**Calculated surface energy and mean nearest-neighbour distance for films with (001) faces**

For 7 films with (001) faces the calculated surface energy and mean nearest-neighbour distance are given below. The calculations used MACE-MPA-0 and were run in MACE.

\begin{tabular}{lrrrr}
\hline
crystal & crystal structure & film & surface energy (J/m²) & mean nearest-neighbour distance (Å) \\
\hline
LaSb(001) & rock salt & 19.4 Å & 0.5 & 3.2398 \\
TlCl(001) & rock salt & 19.0 Å & 0.1 & 3.0461 \\
In2Ni3Bi2(001) & C2/m & 5.1 Å & 0.3 & 2.6377 \\
Fe(001) & bcc & 8.5 Å & 2.5 & 2.4697 \\
AlCo(001) & P2\_13 & 11.4 Å & 2.0 & 2.3830 \\
AlN(001) & rock salt & 10.1 Å & 1.3 & 2.0035 \\
CoB(001) & Pnma & 7.7 Å & 2.6 & 1.9283 \\
\hline
\end{tabular}

CoB(001) has the highest surface energy here, at 2.6 J/m², and TlCl(001) the lowest, at 0.1 J/m². In most pairs of crystals, the one with the larger mean nearest-neighbour distance has the lower surface energy. The tendency does not hold for Fe(001) and AlN(001). Although Fe(001) has the larger mean nearest-neighbour distance, 2.4697 Å compared with 2.0035 Å, its surface energy of 2.5 J/m² is higher than the 1.3 J/m² of AlN(001).